The table below lists the change in volume per atom, distance to the site's neighbours and maximum gap near the Fermi level of 7 point defects in crystals that contain germanium, all calculated with PBEsol in the unnamed plane-wave code.

```
crystal,crystal structure,defect,change in volume (%),mean distance to neighbours (Å),max. gap near the Fermi level (eV)
Ag2GeS3,Cmc2_1,"Bi-doped, cell of 36 atoms",1.7,2.64,0.5
MgGeP2,I-42d,"Au-doped, cell of 40 atoms",-0.8,2.43,0.8
MgGeN2,Pna2_1,"S-doped, cell of 32 atoms",5.3,2.36,2.4
ZnCu2GeS4,I-42m,5% Cl,1.3,2.50,0.3
MgGeO3,R-3,"In-doped, cell of 40 atoms",3.3,2.20,3.2
SiGe,zinc blende,3.7% In,1.1,2.55,0.3
ZrHfGe2O8,I-4,"Si-doped, cell of 24 atoms",-1.4,1.67,4.1
```

Most crystals with a larger maximum gap near the Fermi level show a smaller distance to the site's neighbours, but this holds as a tendency rather than a rule. The tendency does not hold for Bi-doped Ag2GeS3 and ZnCu2GeS4 with 5% Cl. The maximum gap near the Fermi level of Bi-doped Ag2GeS3 is larger, 0.5 eV compared with 0.3 eV, but its distance to the site's neighbours, 2.64 Å, is larger than that of ZnCu2GeS4 with 5% Cl, 2.50 Å.